## Crystals that contain aluminium: volume per atom and density

For this table we took 9 crystals that contain aluminium and ran PET-MAD-S 1.6 calculations in UPET to get their volume per atom and density. The mean atomic mass in the table was not a calculated result. It followed directly from the formula.

| crystal | volume per atom (Å³) | mean atomic mass (u) | density (g/cm³) |
|---|---|---|---|
| Al2O3 (I4/mmm) | 11.8 | 20.4 | 2.9 |
| Al4GeC2 (R3m) | 14.0 | 29.2 | 3.5 |
| AlCuAg2 (P3m1) | 15.4 | 76.6 | 8.3 |
| Li2AlInTe4 (I-4) | 31.6 | 83.3 | 4.4 |
| Al5GaAs6 (P3m1) | 22.9 | 54.5 | 3.9 |
| Al5Cu3Ru2 (C2/m) | 13.0 | 52.8 | 6.7 |
| AlGaO3 (P2_1) | 13.8 | 28.9 | 3.5 |
| Al3GaInP5 (Imm2) | 21.4 | 42.0 | 3.3 |
| Al2Ga2SbAs3 (Fmm2) | 24.3 | 67.5 | 4.6 |

On the whole, volume per atom and mean atomic mass moved together here. Where the volume per atom was larger, the mean atomic mass was mostly higher. Al4GeC2 and Al5Cu3Ru2 were among the cases that broke the trend. With 14.0 Å³, Al4GeC2 had a volume per atom that was larger than the 13.0 Å³ of Al5Cu3Ru2, and still its mean atomic mass of 29.2 u was lower than the 52.8 u of Al5Cu3Ru2. Of all the crystals, Li2AlInTe4 had the largest volume per atom, 31.6 Å³, and Al2O3 had the smallest volume per atom, 11.8 Å³.